### Surface energy and band gap: values for films with (11-20) faces

The table below gives the surface energy and band gap of 7 films with (11-20) faces, all calculated with PBEsol in GPAW.

| crystal | crystal structure | film | surface energy (J/m²) | band gap (eV) |
|---|---|---|---|---|
| CuPt(11-20) | R-3m | 9.5 Å | 2.204 | 0.0 |
| Fe3Ge2(11-20) | P-6m2 | 7.9 Å | 1.816 | 0.0 |
| AlNi(11-20) | P3m1 | 6.8 Å | 1.552 | 0.0 |
| ZrHf(11-20) | WC type | 7.9 Å | 1.933 | 0.0 |
| In2SbP(11-20) | P3m1 | 6.6 Å | 0.451 | 0.6 |
| CdSnP2(11-20) | R3m | 4.2 Å | 0.471 | 1.3 |
| CuScO2(11-20) | P6_3/mmc | 4.8 Å | 1.214 | 2.0 |

The surface energy is highest for CuPt(11-20) and lowest for In2SbP(11-20), the two values being 2.204 J/m² and 0.451 J/m². As a rule, though not without exceptions, the crystals whose surface energy is higher have the smaller band gap. Compared with In2SbP(11-20), CuScO2(11-20) has the higher surface energy (1.214 J/m² against 0.451 J/m²) and yet the larger band gap (2.0 eV against 0.6 eV).